Table of distance to the site's neighbours, change in volume per atom and density of states near the Fermi level for point defects in crystals that contain indium

I used VASP 6.6.1 with PBEsol to calculate the distance to the site's neighbours, change in volume per atom and density of states near the Fermi level for 9 point defects in crystals that contain indium. The table gives the values I obtained.

\begin{tabular}{lrrrrr}
\hline
crystal & crystal structure & defect & mean distance to neighbours (Å) & change in volume (\%) & DOS within 0.4 eV of the Fermi level (states/eV per atom) \\
\hline
InAs & R-3m & 6.25\% Sn, +0.8\% biaxial strain in the (111) plane & 2.84 & 0.036 & 0.534 \\
Ga2In3Sb4As & R3m & 16.7\% Pb & 2.95 & 1.781 & 0.188 \\
Ga2InBi2Sb & P3m1 & Pb-doped, cell of 24 atoms & 3.00 & 2.988 & 0.160 \\
Al3In & I4/mmm & Cd-doped, cell of 32 atoms & 3.02 & 1.091 & 0.420 \\
In2SbN & P-4m2 & S-doped, cell of 32 atoms & 2.74 & 3.516 & 0.371 \\
In2CO & P-6m2 & As-doped, cell of 32 atoms & 2.56 & 4.399 & 0.071 \\
GaIn2Te2Se & P3m1 & 12.5\% Pb & 3.13 & 1.417 & 0.417 \\
In2Au2BiSb & P-4m2 & 25\% Sn & 2.84 & 0.686 & 0.416 \\
LiInO & P4/mmm & 12.5\% Co & 1.88 & 1.155 & 0.298 \\
\hline
\end{tabular}

Of all the crystals in the table, As-doped In2CO has the largest change in volume per atom (4.399 %) and InAs with 6.25% Sn the smallest (0.036 %). There is a rough trend in the table. The crystals with a higher density of states near the Fermi level usually have a smaller change in volume per atom. An example that breaks the pattern is S-doped In2SbN compared with Ga2In3Sb4As with 16.7% Pb. Its density of states near the Fermi level (0.371 states/eV per atom) is higher than that of Ga2In3Sb4As with 16.7% Pb (0.188 states/eV per atom), and still its change in volume per atom (3.516 %) is larger than the 1.781 % of Ga2In3Sb4As with 16.7% Pb.